Volume per atom, maximum atomic spin moment and formation energy of crystals that contain germanium

Using VASP with PBE, the volume per atom, maximum atomic spin moment and formation energy were calculated for 11 crystals that contain germanium. The table below shows what came out. We should keep in mind that the mean atomic mass is not a calculated result. It is simply read off from the formula.

```
crystal      structure  mean atomic mass (u)  volume per atom (Å³)  max. spin moment of an atom (μB)  formation energy (eV/atom)
LaNi9Ge4        I4/mcm                    68                  13.4                              0.00                       -0.41
EuPd2Ge2        P4/nmm                   102                  19.6                              6.49                       -0.74
Hf2CoSi3Ge        Cmcm                    82                  15.8                              0.00                       -0.59
Mn4Pd7Ge6        Im-3m                    82                  16.1                              4.00                       -0.27
LuMn6Ge6        P6/mmm                    72                  14.4                              2.09                       -0.31
Nb4FeGe         P4/mcc                    83                  16.7                              0.00                       -0.21
CaNi3Ge7          R-3c                    66                  16.3                              0.00                       -0.24
Lu2Ni3Ge5         Ibam                    89                  16.3                              0.00                       -0.57
Fe7Ge4           P-6m2                    62                  12.9                              2.37                       -0.06
VCo2Ge         Heusler                    60                  12.0                              1.06                       -0.24
Mn4Fe8SiGe3       R-3m                    57                  11.4                              2.61                       -0.16
```

The formation energy spans a range from -0.74 eV/atom for EuPd2Ge2 up to -0.06 eV/atom for Fe7Ge4. These are the lowest and highest values in the table. As a rule, crystals with a higher formation energy have a lower mean atomic mass, though the rule does not hold in every case. One exception is given by Nb4FeGe and LaNi9Ge4, with values of formation energy of -0.21 eV/atom and -0.41 eV/atom and values of mean atomic mass of 83 u and 68 u. Here the crystal with the higher formation energy, Nb4FeGe, has the higher mean atomic mass. If we pick out the 3 crystals that contain iron, their mean formation energy comes to -0.14 eV/atom. The others have a mean formation energy of -0.42 eV/atom.